Each row of the table is one of 18 boron-doped crystals, and the columns give the density of states near the Fermi level and substitution energy. These values were obtained by calculation with PBEsol in Quantum ESPRESSO.

```
crystal    crystal structure                                                               defect  DOS within 0.4 eV of the Fermi level (states/eV per atom)  substitution energy (eV)
NiSe2                   Pa-3                                            B-doped, cell of 24 atoms                                                      0.567                     2.185
SiGe7                     R3                                            B-doped, cell of 32 atoms                                                      0.171                     0.617
Hf3CN2                  P2/m                                            B-doped, cell of 24 atoms                                                      0.229                     2.582
Zr2InC              P6_3/mmc                                            B-doped, cell of 32 atoms                                                      0.379                     1.213
Ge3C                   P-4m2                                            B-doped, cell of 32 atoms                                                      0.112                    -1.449
Hf2Ti2CN3             P4/mmm                                            B-doped, cell of 32 atoms                                                      0.344                     0.610
HfTa4NbC6               P2/m                                            B-doped, cell of 24 atoms                                                      0.306                     0.056
Ti8CN3                 P-4m2                                            B-doped, cell of 24 atoms                                                      0.630                     3.982
LiAgOs2O6                R32                                            B-doped, cell of 40 atoms                                                      0.522                     3.553
Mo2C                   P-31m                                            B-doped, cell of 27 atoms                                                      0.619                     0.226
Nb2CS               P6_3/mmc                                            B-doped, cell of 32 atoms                                                      0.422                    -0.272
HfTiC2                P4/mmm                                            B-doped, cell of 32 atoms                                                      0.177                     0.928
HfMoC                   P31m                                            B-doped, cell of 27 atoms                                                      0.542                     0.742
Ti4C3N                  R-3m                                            B-doped, cell of 32 atoms                                                      0.188                     2.998
WC                   WC type  B-doped, −1.5% biaxial strain in the (0001) plane, cell of 36 atoms                                                      0.195                     0.880
HfTa2C3                P-3m1                                            B-doped, cell of 24 atoms                                                      0.274                     0.504
Al2Cu                   Immm                                            B-doped, cell of 27 atoms                                                      0.319                     1.257
TaNbC                   P3m1                                            B-doped, cell of 27 atoms                                                      0.411                     0.729
```

Of all the crystals listed, B-doped Ti8CN3 has the highest substitution energy and B-doped Ge3C the lowest substitution energy, with 3.982 eV and -1.449 eV. If you look for a link between substitution energy and density of states near the Fermi level here, you will not find a clear one. Averaged over the 4 crystals that contain nitrogen, the substitution energy is 2.543 eV, compared with 0.798 eV for the remaining crystals. Each defect is neutral, and its energy is for atoms exchanged with the pure elements.